This table collects calculated maximum atomic spin moment and work function for 7 single layers. The calculations were carried out in VASP 6.6.1 with rev-vdW-DF2. Before these calculations, the structures were relaxed using a different method, PBEsol.

```
crystal,max. spin moment of an atom (μB),work function (eV)
VSe2,0.3,5.182
NiTe,0.2,4.815
CrBiS4,2.2,6.351
CrAsS4,2.1,5.974
FeTe,1.8,4.401
CrSbS4,2.5,6.227
Hf2VS6,1.0,6.014
```

Crystals whose work function is larger mostly turn out to have a larger maximum atomic spin moment as well. VSe2 and FeTe are a case where the tendency fails, since VSe2 has the larger work function (5.182 eV compared with 4.401 eV) but a maximum atomic spin moment that is smaller (0.3 μB compared with 1.8 μB). Taking the 4 crystals that contain sulfur on their own gives a mean work function of 6.142 eV, while the rest of the table averages 4.799 eV. With nearly equal work function, 5.974 eV for CrAsS4 and 6.014 eV for Hf2VS6, the two crystals still have a clearly different maximum atomic spin moment, 2.1 μB and 1.0 μB. CrBiS4 comes out with the largest work function in the table, 6.351 eV, whilst FeTe has the smallest work function, 4.401 eV.